Table of band gap, effective electron mass and effective hole mass, crystals of three elements

The table below lists band gap, effective electron mass and effective hole mass for 11 crystals of three elements, calculated with AM05 in SIESTA 5.4.2. The input structures are PBEsol-relaxed. Unlike the other columns, mean atomic mass follows from the formula and was not calculated.

| crystal | band gap (eV) | electron mass (mₑ) | hole mass (mₑ) | mean atomic mass (u) |
|---|---|---|---|---|
| TiSiC2 (P3m1) | 0.7 | 0.460 | 1.223 | 24.99 |
| TaInO4 (P2/c) | 3.5 | 0.998 | 1.998 | 59.96 |
| Zn2SeS (P3m1) | 1.8 | 0.143 | 0.367 | 60.45 |
| HfGeO4 (Pmmn) | 1.1 | 0.267 | 1.676 | 52.52 |
| LaYO3 (P-3m1) | 3.9 | 1.045 | 8.176 | 55.16 |
| GaBiS3 (P2_1/m) | 1.2 | 0.393 | 1.793 | 74.98 |
| NaAgBr2 (P4/mmm) | 1.0 | 0.222 | 0.586 | 72.67 |
| Y2GaN3 (P3m1) | 1.0 | 0.287 | 2.245 | 48.26 |
| YAlO3 (cubic perovskite) | 2.8 | 0.442 | 0.720 | 32.78 |
| Si2SnO6 (C2) | 3.4 | 0.597 | 2.931 | 30.10 |
| Na2Pd3Se4 (Fddd) | 0.4 | 0.421 | 0.948 | 75.68 |

The effective hole mass of LaYO3 is the largest in the set (8.176 mₑ), and that of Zn2SeS is the smallest (0.367 mₑ). As a rule, effective hole mass and effective electron mass go up together here: a larger effective hole mass mostly comes with a larger effective electron mass.

Y2GaN3 and TiSiC2 do not fit the tendency. The effective hole mass of Y2GaN3 is larger (2.245 mₑ against 1.223 mₑ), while its effective electron mass is smaller (0.287 mₑ against 0.460 mₑ). HfGeO4 and YAlO3 are another exception: HfGeO4 has the larger effective hole mass (1.676 mₑ against 0.720 mₑ), yet its effective electron mass is smaller (0.267 mₑ against 0.442 mₑ).